The table lists transverse speed of sound, bulk modulus, Young's modulus and Poisson's ratio for 16 crystals that contain chromium. All values are calculated with PET-OMAD-S in UPET.

| crystal | transverse speed of sound (km/s) | bulk modulus (GPa) | Young's modulus (GPa) | Poisson's ratio |
|---|---|---|---|---|
| CrRe2MoO12 (I4/mmm) | 4.65 | 223.1 | 314.5 | 0.27 |
| Cr3W (Fm-3m) | 2.94 | 262.6 | 262.6 | 0.33 |
| CrW2O9 (Cmmm) | 4.45 | 173.7 | 269.5 | 0.24 |
| VCr3 (Fm-3m) | 3.09 | 229.1 | 194.1 | 0.36 |
| Li6CrSiO8 (Pm) | 3.81 | 62.9 | 92.4 | 0.26 |
| CrMo3 (Fm-3m) | 2.99 | 255.6 | 236.8 | 0.35 |
| CrW2O9 (P-3m1) | 4.16 | 223.7 | 269.6 | 0.30 |
| VCr (CsCl type) | 2.26 | 209.5 | 103.9 | 0.42 |
| CrReO6 (P4mm) | 3.64 | 116.3 | 180.2 | 0.24 |
| CrSi2 (P6_422) | 5.24 | 201.4 | 344.9 | 0.21 |
| CrMo (CsCl type) | 3.13 | 256.2 | 242.9 | 0.34 |
| CrW3 (Fm-3m) | 2.49 | 280.3 | 282.4 | 0.33 |
| CrW (CsCl type) | 2.76 | 273.8 | 293.1 | 0.32 |
| Cr3Mo (Fm-3m) | 3.27 | 251.4 | 245.2 | 0.34 |
| Cr3Si (Pm-3n) | 4.78 | 244.4 | 387.1 | 0.24 |
| Cr2B (I4/mcm) | 4.96 | 266.7 | 422.8 | 0.24 |

Crystals with a higher transverse speed of sound mostly have a lower Poisson's ratio. VCr3 and CrW3 go against this. VCr3 has the higher transverse speed of sound (3.09 km/s against 2.49 km/s) but a higher Poisson's ratio (0.36 against 0.33). The highest Poisson's ratio belongs to VCr at 0.42, the lowest Poisson's ratio to CrSi2 at 0.21. The 3 crystals that contain silicon have a mean Poisson's ratio of 0.24, the others 0.31.